# Formation energy, lattice parameter b and lattice parameter a: values for crystals of space group Cmm2 that contain carbon

The following entries cover 12 crystals of space group Cmm2 that contain carbon. Their formation energy, lattice parameter b and lattice parameter a are calculated values, obtained with PBE in GPAW.

```
crystal,formation energy (eV/atom),b (Å),a (Å)
Zn3Cd3Se2C2,0.339,8.2277,7.4162
Zn3Cd3C2S2,0.315,8.1419,7.3571
Zn3Cd3Te2C2,0.431,8.2859,7.2248
Si3Ge2C3,0.370,6.8121,6.7034
Si3Ge2SnC2,0.379,7.8267,6.3625
Si3Ge2PbC2,0.455,8.0565,6.3143
TaSi3Ge2C2,0.323,7.4617,6.1916
HfSi3Ge2C2,0.188,7.5471,6.1895
Hf2NbMoC4,-0.127,6.2137,5.7594
Ta2NbMoC4,-0.215,6.0429,5.7398
NbW2MoC4,-0.209,5.8974,5.6997
Ti2NbMoC4,-0.150,5.9951,5.6033
```

At one end of the range stands Zn3Cd3Se2C2, with a lattice parameter a of 7.4162 Å. At the other stands Ti2NbMoC4, with 5.6033 Å. As a rule, though not without exceptions, the crystals whose lattice parameter a is larger also have the larger lattice parameter b. Compared with Si3Ge2PbC2, Si3Ge2C3 has the larger lattice parameter a (6.7034 Å against 6.3143 Å) and yet the smaller lattice parameter b (6.8121 Å against 8.0565 Å). Splitting the table gives a mean lattice parameter a of 7.3327 Å for the 3 crystals that contain cadmium and of 6.0626 Å for all others.